Lattice parameter a, refractive index and heat capacity at 300 K for crystals of space group R3

Listed: lattice parameter a, refractive index and heat capacity at 300 K of 10 crystals of space group R3. All values were calculated with PBEsol in VASP.

| crystal | a (Å) | long-wavelength refractive index | isobaric heat capacity at 300 K (J/(K·mol of atoms)) |
|---|---|---|---|
| Al3GaO6 | 4.8324 | 1.88 | 16.89 |
| Mg2SiGeO6 | 4.8601 | 1.84 | 17.10 |
| Mg2TiSiO6 | 4.9222 | 2.02 | 17.48 |
| AlGa3O6 | 4.9480 | 2.02 | 18.31 |
| MgZnGe2O6 | 4.9710 | 2.00 | 18.50 |
| MgCdGe2O6 | 5.0613 | 2.03 | 18.82 |
| Mg2TiSnO6 | 5.1707 | 2.10 | 18.92 |
| Ba3Al3SiGe2H3 | 7.4790 | 3.91 | 18.95 |
| BaSr2Al3Ge3H3 | 7.3863 | 3.82 | 19.11 |
| TiCd2SnO6 | 5.3802 | 2.33 | 20.10 |

The heat capacity at 300 K of TiCd2SnO6, 20.10 J/(K·mol of atoms), is the highest heat capacity at 300 K in the table. At the other end stands Al3GaO6 with 16.89 J/(K·mol of atoms). The heat capacity at 300 K and the lattice parameter a tend to increase together. Against the tendency, the lattice parameter a of TiCd2SnO6 is smaller than that of Ba3Al3SiGe2H3 (5.3802 Å against 7.4790 Å), although TiCd2SnO6 has the higher heat capacity at 300 K (20.10 J/(K·mol of atoms) against 18.95 J/(K·mol of atoms)). Similar heat capacity at 300 K, different lattice parameter a: Mg2TiSnO6 has 18.92 J/(K·mol of atoms) and 5.1707 Å, Ba3Al3SiGe2H3 has 18.95 J/(K·mol of atoms) and 7.4790 Å.